### Table of calculated maximum shift of a host atom and gap between filled and empty levels for point defects in crystals that contain platinum

For 10 point defects in crystals that contain platinum, the maximum shift of a host atom and gap between filled and empty levels were calculated with rev-vdW-DF2 using VASP 6.6.1. The results are collected in the following table.

| crystal | crystal structure | defect | max. shift of a host atom (Å) | gap between filled and empty levels (eV) |
|---|---|---|---|---|
| PdPtTe4 | P2_1/c | Pd-on-Pt antisite, cell of 24 atoms | 0.018 | 0.0 |
| HfPtSe2S2 | Pm | S-on-Se antisite (next to 1 Hf and 2 Pt), cell of 24 atoms | 0.032 | 0.5 |
| PtSn3Se8 | P-3m1 | Se vacancy (site 2 of 4), cell of 35 atoms | 0.087 | 0.0 |
| PtSn2Se5S | P3m1 | S-on-Sn antisite (site 2 of 2), cell of 36 atoms | 0.111 | 0.0 |
| PtSn2Se2S4 | P-3m1 | S vacancy (next to 3 Pt), cell of 35 atoms | 0.114 | 0.1 |
| PtSnSe2S2 | P3m1 | Pt-on-Sn antisite, cell of 24 atoms | 0.169 | 0.6 |
| PtSnSe3S | Pm | S vacancy (next to 2 Pt and 1 Sn), cell of 23 atoms | 0.246 | 0.0 |
| Pt2SnSe3S3 | P3m1 | Sn interstitial, cell of 37 atoms | 0.399 | 0.0 |
| PdPtSe3S | P2_1 | Se vacancy (site 3 of 3), cell of 23 atoms | 0.660 | 0.1 |
| PtSnS4 | P3m1 | Pt vacancy, cell of 23 atoms | 0.840 | 0.3 |

In this table, the maximum shift of a host atom shows no clear dependence on the gap between filled and empty levels. At the two ends of the range in maximum shift of a host atom are the Pd-on-Pt antisite in PdPtTe4, with 0.018 Å, and the Pt vacancy in PtSnS4, with 0.840 Å.